Below are 8 crystals that contain oxygen with their longitudinal speeds of sound. The values come from calculations with LDA, run in VASP. Mean atomic mass is fixed by the formula. It is not an output of the calculations.

```json
[
  {"crystal": "Ba2ScGaO4F2", "structure": "I4/mmm", "mean atomic mass (u)": 49.13, "longitudinal speed of sound (km/s)": 6.364},
  {"crystal": "CaO", "structure": "rock salt", "mean atomic mass (u)": 28.04, "longitudinal speed of sound (km/s)": 8.337},
  {"crystal": "ScTaSi2O8", "structure": "I-4m2", "mean atomic mass (u)": 34.17, "longitudinal speed of sound (km/s)": 8.473},
  {"crystal": "La2YAlO6", "structure": "R-3", "mean atomic mass (u)": 48.97, "longitudinal speed of sound (km/s)": 5.978},
  {"crystal": "CaMg4O5", "structure": "Immm", "mean atomic mass (u)": 21.73, "longitudinal speed of sound (km/s)": 9.311},
  {"crystal": "SrO", "structure": "NiAs type", "mean atomic mass (u)": 51.81, "longitudinal speed of sound (km/s)": 5.645},
  {"crystal": "ScAlO3", "structure": "R32", "mean atomic mass (u)": 23.99, "longitudinal speed of sound (km/s)": 9.604},
  {"crystal": "BaNbSO2", "structure": "P4/mmm", "mean atomic mass (u)": 58.86, "longitudinal speed of sound (km/s)": 6.387}
]
```

- The longitudinal speed of sound is highest for ScAlO3 (9.604 km/s) and lowest for SrO (5.645 km/s).
- The longitudinal speed of sound and the mean atomic mass tend to move in opposite directions. A higher longitudinal speed of sound mostly goes with a lower mean atomic mass.
- Compare BaNbSO2 and La2YAlO6. BaNbSO2 has a higher longitudinal speed of sound, 6.387 km/s against 5.978 km/s. Yet its mean atomic mass is higher, 58.86 u against 48.97 u.